## Volume per atom and bulk modulus in crystals that contain aluminium

Below are volume per atom and bulk modulus for 13 crystals that contain aluminium. The values come from r2SCAN calculations run in the unnamed plane-wave code. Mean atomic mass is a property of the formula, not a result of these runs.

| crystal | structure | mean atomic mass (u) | volume per atom (Å³) | bulk modulus (GPa) |
|---|---|---|---|---|
| AlAs | Pa-3 | 51 | 21.2 | 73.07 |
| GaAl3As4 | Pm-3m | 56 | 18.4 | 87.41 |
| HfZn3AlGa2 | C2/m | 77 | 17.7 | 88.41 |
| NaLiAl2O4 | C222_1 | 18 | 11.5 | 89.90 |
| Al2PN | Ima2 | 25 | 15.0 | 121.49 |
| AlGa7Pt4 | P-43m | 108 | 17.3 | 137.62 |
| Al2Pt | I4/mcm | 83 | 16.1 | 145.78 |
| ScAl3N4 | P-43m | 23 | 11.4 | 190.11 |
| NbAlMo2 | Heusler | 78 | 15.9 | 202.47 |
| Sc4AlInN6 | Cmmm | 34 | 11.2 | 210.97 |
| Sc2AlInN4 | Pmmm | 36 | 11.0 | 213.46 |
| AlRuO3 | cubic perovskite | 35 | 9.9 | 213.99 |
| TiAlN2 | P4/mmm | 26 | 9.0 | 278.42 |

As a rule, where the bulk modulus is higher, the volume per atom is smaller. Against the trend, Al2Pt has a higher bulk modulus than NaLiAl2O4, 145.78 GPa against 89.90 GPa, and a volume per atom that is larger, 16.1 Å³ against 11.5 Å³. TiAlN2 has the highest bulk modulus in the table, 278.42 GPa. AlAs has the lowest, 73.07 GPa.